For 16 crystals that contain tantalum, the mean nearest-neighbour distance and density were calculated with MACE-MPA-0 using MACE 0.3.16, and the results are given below. The mean atomic mass was not a result of the calculations. It followed directly from the formula.

| crystal | structure | mean nearest-neighbour distance (Å) | density (g/cm³) | mean atomic mass (u) |
|---|---|---|---|---|
| TiTaC | R3m | 2.1367 | 9.9 | 80.28 |
| RbTaO3 | Amm2 | 2.1286 | 7.6 | 62.88 |
| TaW3 | Fm-3m | 2.7791 | 18.4 | 183.12 |
| TiTaSi4 | Amm2 | 2.5028 | 6.5 | 56.86 |
| ZrTaAlC | P3m1 | 2.3928 | 8.2 | 77.79 |
| ScTaGe2O6 | Pmm2 | 1.9558 | 5.6 | 46.72 |
| TiTa2NbCo8 | P3m1 | 2.4973 | 10.6 | 81.18 |
| SrLi2TaNbO7 | I4mm | 2.0522 | 5.4 | 40.61 |
| Sr2TaInO6 | Fm-3m | 2.1921 | 6.7 | 56.70 |
| TaWN2 | P-3m1 | 2.1949 | 15.6 | 98.20 |
| Ta2Co | I4/mcm | 2.5801 | 14.9 | 140.28 |
| RbNaTa4O12 | F-43m | 2.1348 | 5.7 | 56.90 |
| TaV | Cmmm | 2.6783 | 12.0 | 115.95 |
| HfTi2TaSi4 | Pmm2 | 2.5947 | 7.5 | 70.94 |
| HfTi2TaSi4 | Pmmm | 2.5997 | 7.6 | 70.94 |
| HfTaN2 | P4/mmm | 2.2407 | 14.3 | 96.86 |

At 18.4 g/cm³, TaW3 showed the highest density of the table. SrLi2TaNbO7 showed the lowest density, at 5.4 g/cm³. A higher density generally went together with a higher mean atomic mass. Sr2TaInO6 and RbNaTa4O12 did not follow this tendency. Sr2TaInO6 had the higher density of the two (6.7 g/cm³ against 5.7 g/cm³), but its mean atomic mass of 56.70 u was lower than the 56.90 u of RbNaTa4O12. The lower density of RbNaTa4O12 compared with Sr2TaInO6, despite its heavier atoms, came from its larger volume per atom: 16.59 Å³ against 14.12 Å³. The 5 crystals that contain oxygen had a mean density of 6.2 g/cm³, the others one of 11.4 g/cm³.